I calculated the band gap, electron affinity and ionisation energy of 11 films that contain selenium with PBE in GPAW, and the results are in the table below.

| crystal | crystal structure | film | band gap (eV) | electron affinity (eV) | ionisation energy (eV) |
|---|---|---|---|---|---|
| Te5Se(100) | C2 | 5.8 Å | 0.232 | 5.291 | 5.523 |
| GeSe2(100) | Fdd2 | 6.9 Å | 1.141 | 4.223 | 5.364 |
| Cd5Te2Se3(100) | Imm2 | 9.0 Å | 1.354 | 4.189 | 5.543 |
| Cd2HgTe2Se(100) | I-4m2 | 6.9 Å | 1.013 | 4.183 | 5.196 |
| Zn6Se5S(010) | Cm | 18.1 Å | 1.578 | 4.160 | 5.737 |
| Bi3SbTe5Se(010) | Cm | 8.6 Å | 0.891 | 4.106 | 4.998 |
| ZnSe(10-10) | wurtzite | 7.0 Å | 1.824 | 3.893 | 5.718 |
| Cd3Te2Se(11-20) | P3m1 | 4.6 Å | 1.898 | 3.629 | 5.526 |
| NaGaSe2(101) | I4/mcm | 9.9 Å | 1.923 | 3.455 | 5.378 |
| Mg4Te3Se(010) | Cm | 11.3 Å | 2.482 | 3.367 | 5.849 |
| BeSe(11-20) | wurtzite | 11.0 Å | 3.126 | 2.903 | 6.029 |

Of all the crystals here, Te5Se(100) has the largest electron affinity (5.291 eV), while BeSe(11-20) has the smallest (2.903 eV). Crystals with a larger band gap mostly have a smaller electron affinity. This does not hold for Cd5Te2Se3(100) and Bi3SbTe5Se(010). Although Cd5Te2Se3(100) has a larger band gap, 1.354 eV against 0.891 eV, its electron affinity of 4.189 eV is larger than the 4.106 eV of Bi3SbTe5Se(010).